This table lists the Poisson's ratio, shear modulus and longitudinal speed of sound of 12 crystals of space group Pm-3m, calculated with PBE in the unnamed plane-wave code.

```json
[
  {"crystal": "CaNi3C", "Poisson's ratio": 0.41, "shear modulus (GPa)": 27.4, "longitudinal speed of sound (km/s)": 5.45},
  {"crystal": "Fe4N", "Poisson's ratio": 0.37, "shear modulus (GPa)": 50.8, "longitudinal speed of sound (km/s)": 5.91},
  {"crystal": "LiNi3C", "Poisson's ratio": 0.36, "shear modulus (GPa)": 52.4, "longitudinal speed of sound (km/s)": 6.18},
  {"crystal": "ZnCd3O4", "Poisson's ratio": 0.34, "shear modulus (GPa)": 46.5, "longitudinal speed of sound (km/s)": 5.08},
  {"crystal": "Lu3InS4", "Poisson's ratio": 0.33, "shear modulus (GPa)": 31.8, "longitudinal speed of sound (km/s)": 4.03},
  {"crystal": "Lu3ScS4", "Poisson's ratio": 0.30, "shear modulus (GPa)": 45.6, "longitudinal speed of sound (km/s)": 4.62},
  {"crystal": "Sn4AsP3", "Poisson's ratio": 0.28, "shear modulus (GPa)": 36.8, "longitudinal speed of sound (km/s)": 4.51},
  {"crystal": "Y4Bi3Sb", "Poisson's ratio": 0.25, "shear modulus (GPa)": 32.7, "longitudinal speed of sound (km/s)": 3.68},
  {"crystal": "Na3SI", "Poisson's ratio": 0.25, "shear modulus (GPa)": 11.5, "longitudinal speed of sound (km/s)": 3.70},
  {"crystal": "SnPb3Te4", "Poisson's ratio": 0.24, "shear modulus (GPa)": 24.5, "longitudinal speed of sound (km/s)": 3.11},
  {"crystal": "Al8Fe4Co3Ni", "Poisson's ratio": 0.22, "shear modulus (GPa)": 121.4, "longitudinal speed of sound (km/s)": 7.54},
  {"crystal": "HfTa3C4", "Poisson's ratio": 0.20, "shear modulus (GPa)": 223.1, "longitudinal speed of sound (km/s)": 6.57}
]
```

In most cases, the crystals with a higher shear modulus also show a higher longitudinal speed of sound. Sn4AsP3 and CaNi3C go against the trend. With 36.8 GPa against 27.4 GPa, Sn4AsP3 has the higher shear modulus, yet its longitudinal speed of sound of 4.51 km/s is lower than the 5.45 km/s of CaNi3C. The mean shear modulus is 101.0 GPa across the 3 crystals that contain carbon, compared with 44.6 GPa across the others. The shear modulus ranges from 11.5 GPa for Na3SI up to 223.1 GPa for HfTa3C4.